Table of density and formation energy for crystals of three elements

This table covers 10 crystals of three elements. For each of them it gives the density and formation energy. The values come from PET-OMat-S+D3(BJ) calculations run in UPET 0.3.1.

| crystal | density (g/cm³) | formation energy (eV/atom) |
|---|---|---|
| InPS4 (I-4) | 3.2 | -0.48 |
| InCuSe2 (I-42d) | 5.7 | -0.38 |
| LaYCl6 (P-6) | 3.7 | -2.67 |
| YAlN2 (P3m1) | 4.2 | -1.37 |
| Sr3NCl3 (Pm-3m) | 3.4 | -2.00 |
| Zr3Ge3N8 (C2) | 5.6 | -0.80 |
| Y2MgS4 (spinel) | 3.3 | -2.03 |
| AgAuBr2 (P3m1) | 7.3 | -0.21 |
| Ga4TeSe3 (Cm) | 5.2 | -0.48 |
| ZnSnSe2 (R3m) | 5.3 | -0.40 |

- The highest density in the table belongs to AgAuBr2, with 7.3 g/cm³. The lowest belongs to InPS4, with 3.2 g/cm³.
- In most pairs of crystals, the one with the higher formation energy also has the higher density.
- Compare InPS4 with LaYCl6. InPS4 has the higher formation energy of the two, -0.48 eV/atom against -2.67 eV/atom. Its density is still lower, 3.2 g/cm³ against 3.7 g/cm³. This pair is an exception.
- Split the table into the 3 crystals that contain yttrium and the others. The mean density is 3.7 g/cm³ in the first group. It is 5.1 g/cm³ in the second.